## Comparing elastic constant C44, bulk modulus, volume per atom and density across crystals of the CsCl type

This table lists the elastic constant C44, bulk modulus, volume per atom and density of 6 crystals of the CsCl type. The values were calculated with MS2 in VASP.

```
crystal  C44 (GPa)  bulk modulus (GPa)  volume per atom (Å³)  density (g/cm³)
AlNi         136.5              178.72                  11.7            6.091
AlRh         125.2              216.41                  13.1            8.209
ScAl         104.3               81.26                  18.8            3.171
CsI            6.0               11.60                  49.1            4.395
RbI            5.2               13.07                  43.5            4.049
KI             3.9               14.42                  39.5            3.490
```

The volume per atom and the bulk modulus seem to move in opposite directions. There may be exceptions to this. Comparing AlRh and AlNi shows an exception. The volume per atom is larger for AlRh (13.1 Å³) than for AlNi (11.7 Å³). The bulk modulus, however, is higher for AlRh (216.41 GPa) than for AlNi (178.72 GPa).

Of the crystals in the table, 3 contain iodine. Their mean volume per atom is 44.0 Å³. The mean volume per atom of all others is 14.5 Å³. The series KI 39.5 Å³, RbI 43.5 Å³, CsI 49.1 Å³ follows one group of the periodic table downward. The volume per atom becomes larger at every step.